## Results for films that contain oxygen: surface energy and mean nearest-neighbour distance

The table lists surface energy and mean nearest-neighbour distance for 12 films that contain oxygen, calculated with MACE-MPA-0 in MACE.

```
crystal          crystal structure    film  surface energy (J/m²)  mean nearest-neighbour distance (Å)
CdO(110)                 rock salt  11.8 Å                  1.088                               2.3403
In2O3(010)                    Pbcn   8.4 Å                  1.279                               2.1307
PbO2(100)                     Pbcn   5.1 Å                  0.783                               2.1235
MgZnCdO3(11-20)               P3m1   6.2 Å                  1.241                               1.9971
AlInCdO4(11-20)                R3m   8.4 Å                  0.806                               1.9836
LaAlO3(100)                 I4/mcm   8.1 Å                  1.127                               1.9771
MgGeO3(001)                   C2/m   5.9 Å                  0.970                               1.9056
Cu2O(111)                    Pn-3m  12.2 Å                  0.785                               1.8584
TaAlO4(010)                   Pbcn  11.3 Å                  1.021                               1.8505
MgSiO3(10-11)                  R-3   8.0 Å                  1.578                               1.7840
NbVO5(010)                      Cm   3.7 Å                  0.476                               1.7706
SiGeN2O(001)                  P2_1   4.8 Å                  1.362                               1.7128
```

Across these entries the mean nearest-neighbour distance and the surface energy vary without a clear pattern between them.